## Surface energy and mean nearest-neighbour distance of films that contain molybdenum from calculation

For 10 films that contain molybdenum, the surface energy and mean nearest-neighbour distance were calculated with PET-MAD-S 1.6 using UPET and are given below.

```json
[
  {"crystal": "NbMo(100)", "crystal structure": "Cmmm", "film": "8.1 Å", "surface energy (J/m²)": 2.93, "mean nearest-neighbour distance (Å)": 2.6910},
  {"crystal": "WMo(100)", "crystal structure": "Cmmm", "film": "4.7 Å", "surface energy (J/m²)": 3.99, "mean nearest-neighbour distance (Å)": 2.6405},
  {"crystal": "W3Mo2Si10(100)", "crystal structure": "C2/m", "film": "8.3 Å", "surface energy (J/m²)": 2.44, "mean nearest-neighbour distance (Å)": 2.5492},
  {"crystal": "WMoSi3Ge(110)", "crystal structure": "P4mm", "film": "6.8 Å", "surface energy (J/m²)": 2.03, "mean nearest-neighbour distance (Å)": 2.5483},
  {"crystal": "Ti2MoSi6(001)", "crystal structure": "C222", "film": "13.0 Å", "surface energy (J/m²)": 1.93, "mean nearest-neighbour distance (Å)": 2.5370},
  {"crystal": "TiMo(001)", "crystal structure": "P2_1/m", "film": "5.1 Å", "surface energy (J/m²)": 2.68, "mean nearest-neighbour distance (Å)": 2.4627},
  {"crystal": "ZrMoN2(11-20)", "crystal structure": "P-6m2", "film": "7.3 Å", "surface energy (J/m²)": 2.38, "mean nearest-neighbour distance (Å)": 2.1210},
  {"crystal": "Mo2P2O(0001)", "crystal structure": "R-3m", "film": "18.6 Å", "surface energy (J/m²)": 0.94, "mean nearest-neighbour distance (Å)": 2.0812},
  {"crystal": "WMo3C4(100)", "crystal structure": "Imm2", "film": "5.8 Å", "surface energy (J/m²)": 3.55, "mean nearest-neighbour distance (Å)": 2.0743},
  {"crystal": "Ti4MoN5(100)", "crystal structure": "C2/m", "film": "17.2 Å", "surface energy (J/m²)": 2.81, "mean nearest-neighbour distance (Å)": 2.0488}
]
```

Among these crystals, the mean nearest-neighbour distance is largest for NbMo(100), at 2.6910 Å, and smallest for Ti4MoN5(100), at 2.0488 Å. No clear link between the mean nearest-neighbour distance and the surface energy is apparent in these data. Mo2P2O(0001) and WMo3C4(100) have almost the same mean nearest-neighbour distance (2.0812 Å and 2.0743 Å) but clearly different surface energy (0.94 J/m² and 3.55 J/m²).